Table of mean nearest-neighbour distance, Fermi velocity and formation energy for crystals of three elements

Calculated mean nearest-neighbour distance, Fermi velocity and formation energy are given here for 14 crystals of three elements. The method is r2SCAN, and the program is VASP.

| crystal | structure | mean nearest-neighbour distance (Å) | mean Fermi velocity (×10⁵ m/s) | formation energy (eV/atom) |
|---|---|---|---|---|
| ZnCdTe2 | R-3m | 2.921 | 5.136 | −0.299 |
| Li2AgPb | F-43m | 2.897 | 10.407 | −0.296 |
| TiPd2Sn | Heusler | 2.782 | 3.720 | −0.614 |
| NbW2Mo | Pm | 2.757 | 7.786 | −0.065 |
| CoPtW2 | Pmm2 | 2.683 | 4.831 | 0.019 |
| TiZn2Pt | Heusler | 2.651 | 2.190 | −0.519 |
| ZnNi2Pb | Heusler | 2.646 | 6.653 | 0.100 |
| HfMoSi2 | Pmm2 | 2.632 | 5.793 | −0.309 |
| TaCo2Rh | P4/mmm | 2.613 | 3.502 | −0.240 |
| CoRuSi2 | P4/mmm | 2.433 | 4.063 | −0.442 |
| ZrTaC | P3m1 | 2.234 | 3.004 | −0.667 |
| VMoN2 | Pmm2 | 2.107 | 3.831 | −0.933 |
| AlAuO2 | P3m1 | 1.885 | 1.477 | −1.521 |
| HfSiC2 | Pmm2 | 1.834 | 6.035 | 0.406 |

- A higher formation energy mostly goes with a higher Fermi velocity. This is a tendency, not a strict rule.
- The tendency fails for CoPtW2 and Li2AgPb. The formation energy is 0.019 eV/atom for CoPtW2 and −0.296 eV/atom for Li2AgPb. The Fermi velocity is 4.831 ×10⁵ m/s for CoPtW2 and 10.407 ×10⁵ m/s for Li2AgPb, so that of CoPtW2 is lower.
- The tendency also fails for TiZn2Pt and VMoN2. TiZn2Pt has the higher formation energy, with −0.519 eV/atom compared with −0.933 eV/atom. Its Fermi velocity of 2.190 ×10⁵ m/s is nonetheless lower than the value of 3.831 ×10⁵ m/s for VMoN2.
- For ZnCdTe2 the formation energy is −0.299 eV/atom, close to the −0.296 eV/atom of Li2AgPb. The Fermi velocity of ZnCdTe2, 5.136 ×10⁵ m/s, differs clearly from the 10.407 ×10⁵ m/s of Li2AgPb.
- At 10.407 ×10⁵ m/s, Li2AgPb has the highest Fermi velocity in the table. At the other end stands AlAuO2, with 1.477 ×10⁵ m/s.